# Crystals of four elements: mean nearest-neighbour distance, Young's modulus and maximum zone-centre phonon frequency without LO shift

The mean nearest-neighbour distance, Young's modulus and maximum zone-centre phonon frequency without LO shift shown here were obtained from PET-OMat-S calculations in UPET for 11 crystals of four elements.

| crystal | structure | mean nearest-neighbour distance (Å) | Young's modulus (GPa) | max. phonon at Γ, no LO shift (cm⁻¹) |
|---|---|---|---|---|
| MgBe3Se2S2 | R3m | 2.19 | 89.42 | 604.33 |
| Nb2W2CN | P4mm | 2.14 | 360.63 | 633.68 |
| Si4Ge3SnC2 | Cm | 2.10 | 140.76 | 705.72 |
| Mg3Zn2CdSe6 | P3m1 | 2.55 | 48.25 | 311.35 |
| CoNi5Si2Ge | Amm2 | 2.35 | 202.45 | 396.08 |
| V2AuRuO7 | C2 | 1.81 | 105.35 | 852.77 |
| LaSmSb2Te2 | P4mm | 3.19 | 42.88 | 133.32 |
| WSiGe2O8 | Cmm2 | 1.87 | 317.14 | 849.25 |
| Al4TeSeS2 | Pm | 2.39 | 39.11 | 444.48 |
| Co3NiSi3Ge | R3 | 2.33 | 232.59 | 405.10 |
| ZrHf2WN4 | Cmmm | 2.24 | 275.45 | 537.88 |

Of all the crystals in the table, LaSmSb2Te2 had the largest mean nearest-neighbour distance (3.19 Å), and V2AuRuO7 had the smallest mean nearest-neighbour distance (1.81 Å). Crystals with a larger mean nearest-neighbour distance tended to have a lower maximum zone-centre phonon frequency without LO shift. This did not hold for Al4TeSeS2 and CoNi5Si2Ge. The mean nearest-neighbour distance of Al4TeSeS2 was larger, 2.39 Å against 2.35 Å, yet its maximum zone-centre phonon frequency without LO shift was higher, 444.48 cm⁻¹ against 396.08 cm⁻¹.